**Crystals of space group I4/mmm: calculated density, mean nearest-neighbour distance and formation energy**

Consider the 8 crystals of space group I4/mmm in the table below, whose density, mean nearest-neighbour distance and formation energy have been obtained from PET-OMat-S calculations run in UPET. Note that the column for the mean atomic mass comes from the formula alone and not from the calculations.

```
crystal  density (g/cm³)  mean nearest-neighbour distance (Å)  formation energy (eV/atom)  mean atomic mass (u)
Ta2V                13.7                                 2.75                      0.0256                   138
TaMo2               12.5                                 2.76                     -0.1631                   124
Fe2CoPd              9.1                                 2.59                      0.0313                    69
FeCo2Ni              8.7                                 2.50                      0.0018                    58
Ti2Cd                6.2                                 2.84                     -0.0867                    69
ZrTi4N5              5.7                                 2.10                     -1.7472                    35
SrCo2P2              5.4                                 2.41                     -0.8547                    53
Li2GeN2              2.6                                 1.86                     -0.1940                    23
```

The formation energy and the density tend to rise together: where the formation energy is higher, the density is usually higher too. A case that runs against it is FeCo2Ni, whose formation energy of 0.0018 eV/atom exceeds the -0.1631 eV/atom of TaMo2, while its density of 8.7 g/cm³ is lower than the value for TaMo2, 12.5 g/cm³. Of all the crystals in the table, Fe2CoPd has the highest formation energy, 0.0313 eV/atom, and ZrTi4N5 the lowest, -1.7472 eV/atom.